The band gaps of 8 crystals that contain nitrogen appear in the table that follows. They come from calculations with GLLB-SC, carried out in GPAW. The crystal structures had been relaxed beforehand with PBE+D3(BJ). The mean atomic mass column is obtained from the formula alone, not from the computed results.

| crystal | structure | mean atomic mass (u) | band gap (eV) |
|---|---|---|---|
| Ga4N3Cl3 | Cm | 42.7 | 3.81 |
| HfTiN2Cl2 | Pmm2 | 54.2 | 2.12 |
| TiBrN | Pmmn | 47.3 | 1.63 |
| HfBrN | Pmmn | 90.8 | 3.76 |
| ScB7N8 | Cm | 14.5 | 2.56 |
| ZrIN | Pmmn | 77.4 | 2.62 |
| ZrNCl | Pmmn | 46.9 | 3.52 |
| MoSiN2F4 | Amm2 | 28.5 | 4.00 |

The largest band gap in the table belongs to MoSiN2F4, at 4.00 eV, and the smallest to TiBrN, at 1.63 eV. Knowing the band gap of a crystal in this table tells us little about its mean atomic mass. Ga4N3Cl3 and HfBrN have almost the same band gap, 3.81 eV and 3.76 eV, but clearly different mean atomic masses: 42.7 u and 90.8 u.